**Results for crystals of three elements: mean nearest-neighbour distance, maximum zone-centre phonon frequency without LO shift and minimum direct gap**

The following table holds calculated mean nearest-neighbour distance, maximum zone-centre phonon frequency without LO shift and minimum direct gap for 8 crystals of three elements. The calculations used PBE and were run in VASP. The column of mean atomic mass follows from the chemical formula and was not calculated.

| crystal | mean atomic mass (u) | mean nearest-neighbour distance (Å) | max. phonon at Γ, no LO shift (cm⁻¹) | minimum direct gap (eV) |
|---|---|---|---|---|
| ZrHfSe4 (P2_1/m) | 98 | 2.7079 | 229 | 0.74 |
| MgSnP2 (I-42d) | 51 | 2.5467 | 350 | 1.19 |
| Na3NbSe4 (I-43m) | 60 | 2.6703 | 289 | 1.28 |
| AgReS4 (I4_1/amd) | 70 | 2.2184 | 517 | 1.31 |
| MgBeSe2 (P6_3mc) | 48 | 2.3301 | 534 | 2.60 |
| K2BrCl (R-3m) | 48 | 3.2476 | 141 | 4.46 |
| K3BrCl2 (P-3m1) | 45 | 3.3321 | 121 | 4.65 |
| ScPO4 (I-4) | 23 | 1.6125 | 1057 | 5.18 |

In most cases, where the mean nearest-neighbour distance is larger, the maximum zone-centre phonon frequency without LO shift is lower. Compare MgBeSe2 and AgReS4: the first has the larger mean nearest-neighbour distance, 2.3301 Å against 2.2184 Å, but its maximum zone-centre phonon frequency without LO shift is higher, 534 cm⁻¹ against 517 cm⁻¹. No crystal here exceeds ScPO4 in maximum zone-centre phonon frequency without LO shift, and none falls below K3BrCl2.